# Band gap, lattice parameter c, effective hole mass and bulk modulus across a set of crystals of space group I-4 that contain selenium

None of the values in this table are measured. The band gap, lattice parameter c, effective hole mass and bulk modulus of these 8 crystals of space group I-4 that contain selenium come from PBEsol calculations carried out in GPAW.

\begin{tabular}{lrrrr}
\hline
crystal & band gap (eV) & c (Å) & hole mass (mₑ) & bulk modulus (GPa) \\
\hline
Ga4SiGeSe2 & 0.6 & 11.5549 & 0.11 & 61 \\
In4SeC2S & 0.5 & 10.7035 & 0.13 & 84 \\
Ga4SeC2S & 1.4 & 9.9573 & 0.27 & 111 \\
NaGa2AgSe4 & 0.9 & 10.6373 & 0.31 & 46 \\
GaCu2BSe4 & 0.9 & 10.4705 & 0.34 & 84 \\
Al4SeC2S & 1.4 & 9.7377 & 0.43 & 111 \\
Li2AlInSe4 & 2.2 & 11.1737 & 0.53 & 37 \\
CaMgInAgSe4 & 1.2 & 11.7468 & 0.57 & 46 \\
\hline
\end{tabular}

Averaged over the 3 crystals that contain sulfur, the bulk modulus is 102 GPa, compared with 55 GPa for the remaining ones. A higher bulk modulus usually goes with a smaller lattice parameter c in this table. This is a tendency, and it has exceptions. The tendency does not hold everywhere. Take Ga4SiGeSe2 and NaGa2AgSe4: Ga4SiGeSe2 has the higher bulk modulus, 61 GPa against 46 GPa, but its lattice parameter c of 11.5549 Å is larger than the 10.6373 Å of NaGa2AgSe4.